For 9 crystals that contain oxygen we have calculated the mean nearest-neighbour distance and Young's modulus with revPBE, using SIESTA, and the results are collected in the following table.

```
crystal         structure  mean nearest-neighbour distance (Å)  Young's modulus (GPa)
HgO              wurtzite                                2.291                     17
GeSiO3   cubic perovskite                                1.968                    300
ScGaO3   cubic perovskite                                2.220                     59
HfGeO4               Cmmm                                1.986                    259
CaPbO2               Pmma                                2.429                     79
BaTaO3   cubic perovskite                                2.242                    228
ZnO           zinc blende                                2.012                    112
LaScO3   cubic perovskite                                2.219                    230
ScInO3   cubic perovskite                                2.213                    110
```

The Young's modulus ranges from 17 GPa for HgO up to 300 GPa for GeSiO3. We can see a general tendency here: where the Young's modulus is higher, the mean nearest-neighbour distance is mostly smaller. BaTaO3 is one case that doesn't fit. Its Young's modulus of 228 GPa is higher than the 110 GPa of ScInO3. Its mean nearest-neighbour distance of 2.242 Å is larger than the 2.213 Å of ScInO3.